Films with (100) faces: ionisation energy, electron affinity and minimum direct gap

The rows hold 11 films with (100) faces. Their ionisation energy, electron affinity and minimum direct gap are calculated values, obtained with AM05 in SIESTA. PBE was used for the relaxation that preceded these calculations.

| crystal | crystal structure | film | ionisation energy (eV) | electron affinity (eV) | minimum direct gap (eV) |
|---|---|---|---|---|---|
| ZnSiO3(100) | C2/m | 5.9 Å | 7.2 | 4.059 | 3.18 |
| ZrO2(100) | I4_1/amd | 4.0 Å | 6.9 | 3.058 | 3.95 |
| BaZrS3(100) | Pnma | 10.8 Å | 5.6 | 4.698 | 0.89 |
| Zn4HgTeSe4(100) | Imm2 | 8.4 Å | 5.5 | 4.073 | 1.38 |
| CdHg4Se5(100) | I-4m2 | 6.6 Å | 5.4 | 4.347 | 1.03 |
| Mg5TeSe3S(100) | Imm2 | 8.6 Å | 5.3 | 3.143 | 2.19 |
| In5AsN4(100) | Imm2 | 3.7 Å | 5.1 | 3.710 | 1.65 |
| MgZnO2(100) | C2/m | 12.9 Å | 4.9 | 2.644 | 2.44 |
| Pb5SeS4(100) | Immm | 8.6 Å | 4.6 | 3.365 | 1.42 |
| CsVAs2Te7(100) | C2 | 5.3 Å | 4.6 | 4.314 | 0.39 |
| LiBeAs(100) | P4/nmm | 7.5 Å | 4.1 | 2.787 | 1.77 |

Sort the rows by electron affinity, and the minimum direct gap mostly falls. Compare ZnSiO3(100) with LiBeAs(100). The electron affinity is 4.059 eV for ZnSiO3(100) and 2.787 eV for LiBeAs(100). The minimum direct gap is 3.18 eV and 1.77 eV. So ZnSiO3(100) has the larger electron affinity and yet the larger minimum direct gap. Here too the tendency fails. The electron affinity of ZrO2(100) (3.058 eV) is larger than that of MgZnO2(100) (2.644 eV), but the minimum direct gap of ZrO2(100) (3.95 eV) is larger than that of MgZnO2(100) (2.44 eV). The 3 crystals that contain oxygen have a mean minimum direct gap of 3.19 eV. The others average 1.34 eV.